This table gathers calculated values of the maximum gap near the Fermi level and substitution energy for 10 point defects in crystals that contain potassium. All of them come from PBE calculations run in VASP.

```
crystal	crystal structure	defect	max. gap near the Fermi level (eV)	substitution energy (eV)
K2GeAs2	Ibam	Se-doped, cell of 30 atoms	0.54	-0.5
KO	P-62m	N-doped, cell of 36 atoms	0.81	3.2
K2O	P-3	Cl-doped, cell of 27 atoms	1.07	0.0
K2PtCl4	P4/mmm	S-doped, cell of 28 atoms	1.10	1.9
KNbO3	P4mm	Cl-doped, cell of 40 atoms	1.68	2.5
KLiTe	P4/nmm	I-doped, −1% biaxial strain in the (001) plane, cell of 24 atoms	2.11	1.3
KAgGeF6	F-43m	In-doped, cell of 36 atoms	2.12	1.3
CsKGaAgF6	F-43m	Ba-doped, cell of 40 atoms	2.25	-1.4
RbKH2	R-3m	Na-doped, cell of 28 atoms	3.08	0.3
KCaCO3F	P-6m2	Rb-doped, cell of 28 atoms	4.35	0.1
```

Sorting the table by substitution energy does not bring the maximum gap near the Fermi level into any recognisable order. Among all entries, N-doped KO shows the highest substitution energy and Ba-doped CsKGaAgF6 the lowest substitution energy, with values of 3.2 eV and -1.4 eV respectively. Each defect is neutral, and its energy is for atoms exchanged with the pure elements.